Listed below are 20 crystals that contain titanium with their minimum optical phonon frequency, density, mean nearest-neighbour distance and maximum zone-centre phonon frequency without LO shift, calculated in the unnamed code at the PBEsol level.

| crystal | structure | min. optical phonon at Γ (cm⁻¹) | density (g/cm³) | mean nearest-neighbour distance (Å) | max. phonon at Γ, no LO shift (cm⁻¹) |
|---|---|---|---|---|---|
| Ti2N | CdI2 type | 197.02 | 5.027 | 2.07 | 593 |
| HfTiO4 | Cm | 48.43 | 6.090 | 1.91 | 869 |
| TiVSi2 | P4/mmm | 101.83 | 4.289 | 2.46 | 443 |
| Ti2SnN2O | I4mm | 55.06 | 5.641 | 2.06 | 608 |
| HfTiSn2O6 | I4mm | -72.60 | 6.997 | 2.00 | 812 |
| Sc2TiSnO7 | Cm | 80.72 | 4.071 | 1.91 | 925 |
| TiRuMo2N4 | P3m1 | 95.66 | 8.510 | 2.10 | 639 |
| TiNbRu2 | P4/mmm | 142.17 | 9.645 | 2.65 | 297 |
| TiAlAg2 | P4mm | 93.67 | 7.474 | 2.78 | 304 |
| TiPdSi2 | Pmc2_1 | 91.71 | 6.043 | 2.44 | 425 |
| Ti3AlRu2 | P4/mmm | 121.66 | 7.047 | 2.64 | 353 |
| TiNiCuW | F-43m | 58.40 | 10.992 | 2.59 | 224 |
| Ti2VMoSi4 | Pmm2 | 120.09 | 5.228 | 2.56 | 436 |
| Ti6C5 | C2/m | 267.41 | 4.837 | 2.07 | 720 |
| Hf3TiC4 | P4/mmm | 111.62 | 11.198 | 2.22 | 715 |
| SrLaTi2O6 | I-42m | -41.28 | 5.869 | 2.08 | 738 |
| MgTiN2 | R-3m | 47.26 | 4.300 | 2.10 | 680 |
| Hf2TiC2N | P-3m1 | 105.83 | 10.898 | 2.23 | 668 |
| ZrTi2Pb3O9 | Cmmm | -184.63 | 8.232 | 2.09 | 797 |
| TiAl4Cu | I4/mmm | 24.21 | 3.332 | 2.62 | 412 |

Sc2TiSnO7 shows the highest maximum zone-centre phonon frequency without LO shift in the table, 925 cm⁻¹. The lowest maximum zone-centre phonon frequency without LO shift, 224 cm⁻¹, belongs to TiNiCuW. In most cases, a higher maximum zone-centre phonon frequency without LO shift goes with a smaller mean nearest-neighbour distance. The tendency does not hold for Hf3TiC4 compared with Ti2N. Although the maximum zone-centre phonon frequency without LO shift of Hf3TiC4 is higher, at 715 cm⁻¹ against 593 cm⁻¹, its mean nearest-neighbour distance of 2.22 Å is larger than the 2.07 Å of Ti2N. The comparison of ZrTi2Pb3O9 with Ti2SnN2O gives a further exception. Although the maximum zone-centre phonon frequency without LO shift of ZrTi2Pb3O9 is higher (797 cm⁻¹ against 608 cm⁻¹), its mean nearest-neighbour distance is larger than that of Ti2SnN2O (2.09 Å against 2.06 Å).

In the table of phonon frequencies, a negative value stands for an imaginary mode. Such a mode shows that the structure is unstable as given.